The values in this table are elastic constant C12, Young's modulus, elastic constant C33 and formation energy for 9 crystals of space group I4/mmm that contain oxygen, calculated in VASP 6.6.1 at the PBEsol level.

| crystal | C12 (GPa) | Young's modulus (GPa) | C33 (GPa) | formation energy (eV/atom) |
|---|---|---|---|---|
| Sr2TiO4 | 67.0 | 201.34 | 250.18 | -3.1838 |
| Sr2WO4 | 66.7 | 186.45 | 249.39 | -2.5779 |
| Mg6HgO7 | 84.6 | 192.93 | 190.18 | -2.3566 |
| K2SrNb2O7 | 52.2 | 146.49 | 136.63 | -2.7486 |
| Bi2TeO2 | 75.2 | 99.90 | 104.23 | -0.9766 |
| Cs2HgO2 | 16.3 | 25.69 | 58.95 | -1.0911 |
| Cs2NiO2 | 19.4 | 26.84 | 54.92 | -1.1515 |
| CsAuO | 19.3 | 26.50 | 50.84 | -0.8717 |
| K2Na2Br2O | 2.2 | 24.86 | 50.30 | -1.4533 |

If you compare elastic constants C33 and formation energies, the crystals with the higher elastic constants C33 mostly have the lower formation energies. Bi2TeO2 goes against this. Its elastic constant C33 is higher than that of K2Na2Br2O (104.23 GPa against 50.30 GPa), yet its formation energy is higher (-0.9766 eV/atom against -1.4533 eV/atom). CsAuO has the highest formation energy, at -0.8717 eV/atom, while Sr2TiO4 has the lowest, at -3.1838 eV/atom.